The mean nearest-neighbour distance, density and maximum atomic spin moment of 7 crystals that contain hafnium are tabulated below. I obtained them from calculations with PBEsol, carried out in VASP. The mean atomic mass in the table is not a calculated result. It follows directly from the chemical formula.

```
crystal	structure	mean nearest-neighbour distance (Å)	density (g/cm³)	mean atomic mass (u)	max. spin moment of an atom (μB)
Zr2HfVO8	I-42m	1.9590	6.9	44.99	0.916
EuHfCl2O2	P4mm	2.4098	7.2	72.22	6.514
KEuHfCrO6	F-43m	2.0646	7.2	51.75	6.347
HfVO4	R-3m	2.0602	8.4	48.90	1.076
ScHfMn4	F-43m	2.5638	9.1	73.87	0.519
Hf2VN3	I4/mmm	2.1418	11.7	74.99	0.821
Hf2CrN3	Immm	2.1519	11.8	75.17	2.272
```

- Mean nearest-neighbour distance and mean atomic mass broadly move together. Most crystals with a larger mean nearest-neighbour distance also have a higher mean atomic mass.
- I find that EuHfCl2O2 and Hf2VN3 break the tendency. EuHfCl2O2 has the larger mean nearest-neighbour distance (2.4098 Å to 2.1418 Å), while its mean atomic mass, 72.22 u, is lower than that of Hf2VN3, 74.99 u.
- Of all entries, ScHfMn4 shows the largest mean nearest-neighbour distance (2.5638 Å), while Zr2HfVO8 shows the smallest mean nearest-neighbour distance (1.9590 Å).